## Calculated values of change in volume per atom and distance to the site's neighbours across point defects in crystals that contain gallium

This data set lists the change in volume per atom and distance to the site's neighbours of 10 point defects in crystals that contain gallium, all calculated with rev-vdW-DF2 in VASP 6.6.1.

| crystal | crystal structure | defect | change in volume (%) | mean distance to neighbours (Å) |
|---|---|---|---|---|
| Ga2In2Se3S | P3m1 | Zn-doped, cell of 32 atoms | -2.5 | 2.4420 |
| Ga2TeSe | P6_3mc | As-doped, cell of 32 atoms | -1.4 | 2.4733 |
| GaBS2 | P-6m2 | 25% C, −1.2% biaxial strain in the (0001) plane | -0.8 | 1.5618 |
| Ga2SeS | P-6m2 | 12.5% P | -0.4 | 2.3364 |
| Ga4Se3S | P3m1 | 25% Si | 0.0 | 2.4146 |
| Ga3InSe3S | P3m1 | Al-doped, cell of 32 atoms | 0.0 | 2.4346 |
| GaSe | P6_3mc | 12.5% Si | 0.1 | 2.4185 |
| GaIn3Se4 | P3m1 | Hg-doped, cell of 32 atoms | 0.1 | 2.7293 |
| GaGe2SbTe5 | P3m1 | 20% Br | 2.3 | 3.1152 |
| GaBSbN | R3m | Zn-doped, cell of 28 atoms | 3.0 | 1.9379 |

The change in volume per atom ranges from -2.5 % for Zn-doped Ga2In2Se3S up to 3.0 % for Zn-doped GaBSbN. The changes in volume per atom do not follow the distances to the site's neighbours in any clear way across this set. Although the distance to the site's neighbours of Zn-doped Ga2In2Se3S is close to that of Ga4Se3S with 25% Si, at 2.4420 Å compared with 2.4146 Å, the two crystals have clearly different changes in volume per atom, -2.5 % for Zn-doped Ga2In2Se3S and 0.0 % for Ga4Se3S with 25% Si. The mean change in volume per atom is -0.6 % among the 7 crystals that contain selenium and 1.5 % among the rest.